Surface energy and mean nearest-neighbour distance of films that contain sulfur

For 16 films that contain sulfur, the surface energy and mean nearest-neighbour distance given here were calculated with PET-OMat-S, using UPET.

\begin{tabular}{lrrrr}
\hline
crystal & crystal structure & film & surface energy (J/m²) & mean nearest-neighbour distance (Å) \\
\hline
KInS2(11-20) & R-3m & 7.9 Å & 0.11 & 2.70 \\
ZnHgTeS(11-20) & P3m1 & 8.6 Å & 0.14 & 2.44 \\
K2TaAgS4(010) & Fddd & 6.8 Å & 0.14 & 2.54 \\
Pb5SeS4(010) & Immm & 8.9 Å & 0.23 & 2.92 \\
InCuSeS(010) & Cc & 4.0 Å & 0.29 & 2.36 \\
Na2S(001) & Pnma & 4.2 Å & 0.29 & 2.66 \\
Cd2SeS(11-20) & R3m & 6.3 Å & 0.32 & 2.55 \\
Zn5TeSeS3(100) & Imm2 & 5.9 Å & 0.34 & 2.37 \\
ZnCd2SeS2(010) & Imm2 & 6.2 Å & 0.37 & 2.46 \\
Mg4Se3S(11-20) & P-6m2 & 4.5 Å & 0.38 & 2.52 \\
Mg5Se2S3(11-20) & R3m & 4.1 Å & 0.39 & 2.41 \\
NiS2(110) & Pa-3 & 5.9 Å & 0.52 & 2.12 \\
ReMoTe2S2(110) & Imm2 & 15.1 Å & 0.55 & 2.49 \\
CuAsS(001) & Pnma & 8.1 Å & 0.91 & 2.22 \\
ZnSiCS(11-20) & R3m & 4.9 Å & 0.99 & 1.95 \\
CoMo2S4(100) & C2/m & 11.3 Å & 2.30 & 2.27 \\
\hline
\end{tabular}

In general, a larger mean nearest-neighbour distance goes together with a lower surface energy in this set, although the relation is not strict. The tendency does not hold for ReMoTe2S2(110) and InCuSeS(010). With a mean nearest-neighbour distance of 2.49 Å, ReMoTe2S2(110) exceeds InCuSeS(010) (2.36 Å) in this respect, but its surface energy of 0.55 J/m² is higher than that of InCuSeS(010), which is 0.29 J/m². The same departure is seen for Cd2SeS(11-20) relative to ZnHgTeS(11-20): with 2.55 Å against 2.44 Å, Cd2SeS(11-20) has the larger mean nearest-neighbour distance, and yet its surface energy (0.32 J/m²) is higher than that of ZnHgTeS(11-20) (0.14 J/m²). At the upper end of the mean nearest-neighbour distance values stands Pb5SeS4(010), with 2.92 Å. At the lower end stands ZnSiCS(11-20), with 1.95 Å.